Results: density of states near the Fermi level and Fermi velocity of crystals that contain tin

For 8 crystals that contain tin, the density of states near the Fermi level and Fermi velocity were computed with PBEsol using FLEUR, and the results are collected in the following table. All structures were relaxed beforehand with r2SCAN, and these geometries were kept for the present calculations. Mean atomic masses were derived from the formulas and are not outputs of the calculations.

```
crystal            DOS within 0.2 eV of the Fermi level (states/eV per atom)  mean Fermi velocity (×10⁵ m/s)  mean atomic mass (u)
AgSn (CsCl type)                                                       0.366                            11.8                113.29
Na2AuSn (F-43m)                                                        0.350                             7.5                 90.41
Si3Sn (R-3m)                                                           0.518                             7.9                 50.74
TiPd2Sn (Heusler)                                                      0.629                             3.4                 94.85
SnSb (P6/mmm)                                                          0.524                            13.4                120.23
Fe2RuSn (F-43m)                                                        0.668                             3.1                 82.87
SnSF2 (P4/mmm)                                                         0.813                             1.7                 47.19
SnAs (rock salt)                                                       0.328                            14.6                 96.82
```

Of the crystals listed, SnAs has the highest Fermi velocity, 14.6 ×10⁵ m/s, and SnSF2 has the lowest Fermi velocity, 1.7 ×10⁵ m/s. When the crystals are compared in pairs, the one with the higher density of states near the Fermi level usually has the lower Fermi velocity. A counterexample is SnSb, whose density of states near the Fermi level (0.524 states/eV per atom) is higher than that of Na2AuSn (0.350 states/eV per atom) but whose Fermi velocity (13.4 ×10⁵ m/s) is higher than the value for Na2AuSn (7.5 ×10⁵ m/s). A comparison of Si3Sn and SnSb shows that a similar density of states near the Fermi level (0.518 states/eV per atom, 0.524 states/eV per atom) does not imply a similar Fermi velocity (7.9 ×10⁵ m/s, 13.4 ×10⁵ m/s).